### Calculated volume per atom and Young's modulus of crystals that contain aluminium

The following table gathers calculated volume per atom and Young's modulus for 10 crystals that contain aluminium. The calculations were performed in Quantum ESPRESSO at the PBEsol level. The mean atomic mass depends only on the formula and is therefore not a calculated quantity.

```
crystal	structure	mean atomic mass (u)	volume per atom (Å³)	Young's modulus (GPa)
Sr2NbAlO6	Fm-3m	39.1	11.71	280.6
Sc2AlN3	I-4m2	26.5	12.89	144.2
Al2RuOs	P4/mmm	86.3	13.29	310.2
YAlIn2N4	Pm	50.2	14.52	126.0
Ti2AlRu	P4/mmm	55.9	14.78	141.5
Al5W	P6_322	53.1	15.11	247.1
Al4SbAs3	P-43m	56.8	24.37	92.0
AlCdCuHgSe4	I-4	89.9	24.62	55.5
AlIn4SbP4	I-4	73.2	25.70	81.7
AlIn3As4	P3m1	83.9	26.80	69.6
```

In most cases, the crystal with the larger volume per atom of a given pair is the one with the lower Young's modulus. Compare Al5W with YAlIn2N4. With 15.11 Å³ against 14.52 Å³, Al5W has a larger volume per atom, yet its Young's modulus of 247.1 GPa is higher than the 126.0 GPa of YAlIn2N4. The extremes of Young's modulus are found in Al2RuOs (310.2 GPa) and AlCdCuHgSe4 (55.5 GPa). If one separates the 3 crystals that contain indium from the others, the mean Young's modulus is 92.4 GPa in the first group and 181.6 GPa in the second.